This table holds calculated volume per atom and formation energy for 10 crystals of three elements. The calculations used PBEsol as implemented in VASP. Mean atomic mass is taken from the formula, not from the calculations.

```
crystal,structure,mean atomic mass (u),volume per atom (Å³),formation energy (eV/atom)
GeSn2Pb7,Imm2,176.04,37.90,0.264
Hg5SeS4,Cm,121.02,26.18,-0.178
Hf3TiS8,I-42m,69.98,19.49,-1.308
LuRe6Sn6,P6/mmm,154.19,18.45,0.208
NbAl6W,P4/mmm,54.83,15.26,-0.269
AlCuAg,C2/m,66.13,14.46,-0.067
Ni5Pt3Si4,P3m1,82.59,12.28,-0.572
LiCdB2,P-6m2,35.24,12.12,0.230
TaCo6W,P4/mmm,89.80,11.35,-0.196
TaCr4C5,R-3m,44.90,8.76,-0.014
```

Across these crystals, the mean atomic mass does not follow the formation energy in any clear way. GeSn2Pb7 has the highest formation energy in the table (0.264 eV/atom), and Hf3TiS8 has the lowest formation energy (-1.308 eV/atom).